The table covers 8 crystals that contain tin. Its columns give the band gaps, computed with optB88-vdW in VASP 6.6.1. The geometries come from an earlier relaxation with PBE+D3(BJ). Mean atomic mass comes from the chemical formula alone. No calculation was needed for it.

\begin{tabular}{lrr}
\hline
crystal & mean atomic mass (u) & band gap (eV) \\
\hline
Sn2SeS3 (P3m1) & 68.76 & 0.756 \\
CdSnO2 (P4mm) & 65.78 & 0.562 \\
SnS2 (P6\_3mc) & 60.94 & 0.988 \\
Hf2Sn2Se3S5 (Cm) & 82.63 & 0.000 \\
Sn3TeSe4S (P3m1) & 92.41 & 0.000 \\
PtSnSe2S2 (P3m1) & 89.31 & 0.191 \\
GeSnSe4 (P2/m) & 84.54 & 0.000 \\
ZrSnSe2S2 (Pm) & 72.00 & 0.000 \\
\hline
\end{tabular}

Compare the band gap with the mean atomic mass. In most cases the crystal whose band gap is larger has the lower mean atomic mass. PtSnSe2S2 and ZrSnSe2S2 break the pattern. With 0.191 eV against 0.000 eV, PtSnSe2S2 has the larger band gap. Its mean atomic mass of 89.31 u is higher than the 72.00 u of ZrSnSe2S2.

A calculation cannot show that a crystal can be made. Some of those listed exist only on paper.